# Outward shift of the neighbours and maximum shift of a host atom for a set of point defects in crystals that contain magnesium

We start with a table of 19 point defects in crystals that contain magnesium. Its columns show the outward shift of the neighbours and maximum shift of a host atom, each calculated with UPET at the PET-MAD-S 1.6 level.

```
crystal      crystal structure                                                 defect  mean outward shift of neighbours (Å)  max. shift of a host atom (Å)
MgPb2SeS2                 Immm                           Mg vacancy, cell of 29 atoms                                   0.3                           0.28
La2MgZn3Al4              P-4m2             Zn vacancy (4-fold site), cell of 29 atoms                                   0.1                           0.12
Mg2Ge             antifluorite                    Mg-on-Ge antisite, cell of 24 atoms                                   0.1                           0.08
MgCuPI                    Pmm2                     P-on-Cu antisite, cell of 32 atoms                                   0.0                           0.27
NaMg4Sc                  F-43m                    Mg-on-Sc antisite, cell of 24 atoms                                   0.0                           0.05
MgAl3                     Cmmm  Al vacancy (next to 10 Al and 2 Mg), cell of 31 atoms                                   0.0                           0.14
CaMg14Nb                 P-6m2  Mg vacancy (next to 2 Ca and 10 Mg), cell of 47 atoms                                   0.0                           0.32
LiMg14Sn                  Amm2             Mg vacancy (site 6 of 7), cell of 31 atoms                                   0.0                           0.08
Mg14AgSb                 P-6m2  Mg vacancy (next to 10 Mg and 2 Sb), cell of 31 atoms                                   0.0                           0.10
MgAg2                     C2/m                           Mg vacancy, cell of 35 atoms                                   0.0                           0.10
MgAg3                   I4/mmm             Ag vacancy (site 2 of 2), cell of 31 atoms                                   0.0                           0.10
Mg2Sn2As3                  R3m      Mg-on-Sn antisite (6-fold site), cell of 28 atoms                                   0.0                           0.18
Sr3Mg2Zr3                P-4m2            Sr vacancy (14-fold site), cell of 31 atoms                                   0.0                           0.51
Mg6GaSb                   Pmm2             Mg vacancy (site 4 of 4), cell of 31 atoms                                  -0.1                           0.41
MgSc                 CsCl type                           Mg vacancy, cell of 31 atoms                                  -0.1                           0.09
Li2Mg3As2Se             P4/mmm                           Se vacancy, cell of 31 atoms                                  -0.1                           0.29
LiMg2Ga                Heusler                           Li vacancy, cell of 31 atoms                                  -0.1                           0.11
Mg2ZnCdO4                 P3m1      Zn-on-Cd antisite (site 2 of 2), cell of 48 atoms                                  -0.2                           0.22
LuMg                 CsCl type                           Lu vacancy, cell of 31 atoms                                  -0.2                           0.22
```

Knowing the maximum shift of a host atom of a crystal in this table tells us little about its outward shift of the neighbours. Splitting the table in two is useful here: the 3 crystals that contain silver average 0.10 Å in maximum shift of a host atom, and the others average 0.21 Å. The largest maximum shift of a host atom in this table is that of the Sr vacancy in Sr3Mg2Zr3, 0.51 Å, while the smallest is that of the Mg-on-Sc antisite in NaMg4Sc, 0.05 Å.